For 10 germanium-doped crystals that contain sulfur, the table reports distance to the site's neighbours and change in volume per atom. All entries come from SevenNet-l3i5 calculations run in SevenNet.

```
crystal,crystal structure,defect,mean distance to neighbours (Å),change in volume (%)
TiNiBi2S6,R3,"Ge-doped, cell of 40 atoms",2.64,-0.60
CdCu2SiS4,Pmn2_1,"Ge-doped, cell of 32 atoms",2.27,1.04
ZnAg2SiS4,Pc,"Ge-doped, cell of 32 atoms",2.26,0.91
Cu2ZnSnS4,I-42m,"Ge-doped, cell of 32 atoms",2.47,1.37
GaCuS2,I-42d,"Ge-doped, cell of 32 atoms",2.35,0.28
In2CS,R3m,"Ge-doped, cell of 28 atoms",1.95,-1.40
CuBS2,I-42d,"Ge-doped, cell of 32 atoms",2.26,3.85
KInP2S7,C2,"Ge-doped, cell of 33 atoms",2.24,2.42
Ga2CuAsS2,I-4m2,"Ge-doped, cell of 30 atoms",2.45,0.61
ZnS,zinc blende,"Ge-doped, cell of 32 atoms",2.56,1.84
```

Values of change in volume per atom range from −1.40 % for Ge-doped In2CS up to 3.85 % for Ge-doped CuBS2. No clear relation between change in volume per atom and distance to the site's neighbours appears in this table.